Calculations with PBE, run in VASP, provide the volume per atom, formation energy and density of the 9 crystals of space group Pmmm that contain antimony listed below. Mean atomic masses are fixed by the chemical formula and therefore require no calculation.

| crystal | volume per atom (Å³) | formation energy (eV/atom) | density (g/cm³) | mean atomic mass (u) |
|---|---|---|---|---|
| KNaNbSbO6 | 12.716 | -2.04 | 4.868 | 37.27 |
| Ti2AlSb | 17.803 | -0.30 | 5.701 | 61.12 |
| CsNaCd8Sb6 | 32.035 | -0.14 | 5.785 | 111.61 |
| ZnInCuSb2 | 23.673 | 0.18 | 6.836 | 97.45 |
| CaLiAlSb2 | 33.570 | -0.11 | 3.141 | 63.50 |
| ZnAlCuSb2 | 21.945 | 0.22 | 6.045 | 79.89 |
| ZnGaCuSb2 | 22.086 | 0.18 | 6.649 | 88.43 |
| Cd3SbN | 22.256 | 0.36 | 7.058 | 94.60 |
| Ba3SrBiSb | 44.078 | -0.83 | 5.214 | 138.39 |

A higher mean atomic mass is usually accompanied by a larger volume per atom in this table. Not every crystal fits. Cd3SbN has a higher mean atomic mass than CaLiAlSb2 (94.60 u against 63.50 u), but a smaller volume per atom (22.256 Å³ against 33.570 Å³).

Such calculations leave open whether every crystal listed can be made. Some exist only on paper.